### Computed band gaps for crystals that contain tellurium

For 8 crystals that contain tellurium, we calculated the band gaps with LDA, using VASP, and the results are collected in the table below. All structures had previously been relaxed with PBE, a different method from the one used for the properties. No calculation is needed for the mean atomic mass, which follows from the formula of each crystal.

```
crystal,structure,band gap (eV),mean atomic mass (u)
Ge2TeS,Pm,0.17,76.23
Ge2TeS,Cm,0.61,76.23
BeCdTeSe,P3m1,1.01,82.00
Zn6Te5S,Cm,0.59,88.53
Pd2TeSe,P-6m2,0.00,104.85
ZnCd4Te5,Imm2,0.41,115.30
GeSb2Te4,I-4m2,0.00,118.08
CdHg2Te3,Imm2,0.00,149.40
```

As a rule, though not without exceptions, a higher mean atomic mass goes along with a smaller band gap in this set. Compare Zn6Te5S with Ge2TeS (Pm). The mean atomic mass is higher for Zn6Te5S (88.53 u against 76.23 u), but the band gap of Zn6Te5S is larger (0.59 eV against 0.17 eV).